For 9 crystals of three elements, the estimated Vickers hardness, minimum direct gap and density listed here were calculated with r2SCAN+D3(BJ), using GPAW 26.7.0.

| crystal | structure | estimated Vickers hardness (GPa) | minimum direct gap (eV) | density (g/cm³) |
|---|---|---|---|---|
| AlIn3Sb4 | Pmm2 | 4 | 0.607 | 5.406 |
| AlIn3As4 | Pmm2 | 5 | 0.693 | 5.255 |
| AlGa2Sb3 | I-4m2 | 5 | 0.894 | 5.163 |
| AlBAs2 | R3m | 10 | 0.923 | 4.305 |
| GaBP2 | P-4m2 | 13 | 0.957 | 3.780 |
| AlGa2As3 | I-4m2 | 7 | 1.472 | 4.788 |
| AlBP2 | R3m | 12 | 1.847 | 2.610 |
| GaAlP2 | P-4m2 | 8 | 2.008 | 3.240 |
| AlGa2P3 | I-4m2 | 8 | 2.111 | 3.532 |

As a rule, the density tends to be lower where the estimated Vickers hardness is higher. For GaBP2, the estimated Vickers hardness of 13 GPa exceeds the 8 GPa of GaAlP2, yet its density is higher, 3.780 g/cm³ against 3.240 g/cm³, contrary to the trend. With 13 GPa, GaBP2 has the highest estimated Vickers hardness in the table, and AlIn3Sb4 has the lowest, at 4 GPa.